The gap between filled and empty levels and defect formation energy of 11 point defects in crystals that contain selenium have been calculated with PBE, using SIESTA. The results are collected in the following table.

```json
[
  {"crystal": "ScBi2SbTe4Se2", "crystal structure": "–", "defect": "Te vacancy (next to 3 Bi, 2 Sb and 1 Sc), sheet, cell of 19 atoms", "gap between filled and empty levels (eV)": 0.0, "defect formation energy (eV)": 2.00},
  {"crystal": "Y2SeO2", "crystal structure": "P-3m1", "defect": "Cu interstitial, cell of 31 atoms", "gap between filled and empty levels (eV)": 0.0, "defect formation energy (eV)": 3.29},
  {"crystal": "SnPb5Se2S4", "crystal structure": "C2/m", "defect": "Sn-on-Se antisite, cell of 24 atoms", "gap between filled and empty levels (eV)": 0.0, "defect formation energy (eV)": 2.97},
  {"crystal": "Ga2Se3", "crystal structure": "Cc", "defect": "H interstitial, cell of 31 atoms", "gap between filled and empty levels (eV)": 0.0, "defect formation energy (eV)": 1.15},
  {"crystal": "ZrSnSe2S2", "crystal structure": "–", "defect": "S vacancy, sheet, cell of 35 atoms", "gap between filled and empty levels (eV)": 0.0, "defect formation energy (eV)": 0.46},
  {"crystal": "GeSe2", "crystal structure": "–", "defect": "Se-on-Ge antisite, sheet, cell of 36 atoms", "gap between filled and empty levels (eV)": 0.1, "defect formation energy (eV)": 1.12},
  {"crystal": "Se", "crystal structure": "P3_121", "defect": "O interstitial, −0.8% biaxial strain in the (0001) plane, cell of 28 atoms", "gap between filled and empty levels (eV)": 0.1, "defect formation energy (eV)": 0.72},
  {"crystal": "GeSeS", "crystal structure": "–", "defect": "Se-on-S antisite, sheet, cell of 48 atoms", "gap between filled and empty levels (eV)": 0.2, "defect formation energy (eV)": 0.11},
  {"crystal": "Sn2Pb3SeS4", "crystal structure": "Cm", "defect": "Sn-on-Pb antisite (site 3 of 3), cell of 30 atoms", "gap between filled and empty levels (eV)": 0.2, "defect formation energy (eV)": 0.28},
  {"crystal": "Cs2Ni3Se4", "crystal structure": "Fmmm", "defect": "Ni-on-Se antisite, cell of 36 atoms", "gap between filled and empty levels (eV)": 0.4, "defect formation energy (eV)": 3.92},
  {"crystal": "Mg3HgSe2S2", "crystal structure": "Pmm2", "defect": "Se-on-Hg antisite, cell of 32 atoms", "gap between filled and empty levels (eV)": 1.2, "defect formation energy (eV)": 2.13}
]
```

The highest defect formation energy in the table is found for the Ni-on-Se antisite in Cs2Ni3Se4 (3.92 eV), the lowest for the Se-on-S antisite in GeSeS (0.11 eV). No consistent trend of the defect formation energy with the gap between filled and empty levels could be identified in the table.

The energies listed are those of neutral defects, with the atoms added or removed taken from or given to the pure elements.